### Maximum shift of a host atom and outward shift of the neighbours across point defects in crystals that contain lithium

Below you'll find maximum shift of a host atom and outward shift of the neighbours for 7 point defects in crystals that contain lithium. These are calculated values (SevenNet-l3i5, run in SevenNet).

```json
[
  {"crystal": "CsLiH4SO5", "crystal structure": "Cm", "defect": "H vacancy (site 2 of 3), cell of 23 atoms", "max. shift of a host atom (Å)": 1.2, "mean outward shift of neighbours (Å)": 0.416},
  {"crystal": "Li3PSe2S2", "crystal structure": "C2", "defect": "Se vacancy, cell of 31 atoms", "max. shift of a host atom (Å)": 1.5, "mean outward shift of neighbours (Å)": 0.329},
  {"crystal": "NaLiTa2O6", "crystal structure": "R3", "defect": "Ta vacancy (site 1 of 2), cell of 39 atoms", "max. shift of a host atom (Å)": 0.5, "mean outward shift of neighbours (Å)": 0.207},
  {"crystal": "Li3AlGa2O6", "crystal structure": "Cm", "defect": "O vacancy (site 2 of 4), cell of 35 atoms", "max. shift of a host atom (Å)": 0.4, "mean outward shift of neighbours (Å)": 0.158},
  {"crystal": "LiInSe2", "crystal structure": "I-42d", "defect": "Se vacancy, cell of 31 atoms", "max. shift of a host atom (Å)": 0.7, "mean outward shift of neighbours (Å)": 0.081},
  {"crystal": "Li3PS4", "crystal structure": "I-42m", "defect": "P-on-S antisite, cell of 32 atoms", "max. shift of a host atom (Å)": 0.1, "mean outward shift of neighbours (Å)": -0.038},
  {"crystal": "LiZn3CdPt3", "crystal structure": "P-4m2", "defect": "Zn vacancy (next to 4 Cd, 4 Pt and 4 Zn), cell of 31 atoms", "max. shift of a host atom (Å)": 0.3, "mean outward shift of neighbours (Å)": -0.064}
]
```

The largest outward shift of the neighbours here belongs to the H vacancy in CsLiH4SO5, at 0.416 Å. The smallest outward shift of the neighbours belongs to the Zn vacancy in LiZn3CdPt3, at -0.064 Å. There is a general tendency for the outward shift of the neighbours to be larger where the maximum shift of a host atom is larger, with some exceptions. One exception is the Se vacancy in Li3PSe2S2 compared with the H vacancy in CsLiH4SO5: the maximum shift of a host atom of the Se vacancy in Li3PSe2S2 is larger (1.5 Å against 1.2 Å), but its outward shift of the neighbours is smaller, at 0.329 Å against 0.416 Å. The 3 crystals that contain oxygen have a mean outward shift of the neighbours of 0.260 Å. The rest come to 0.077 Å.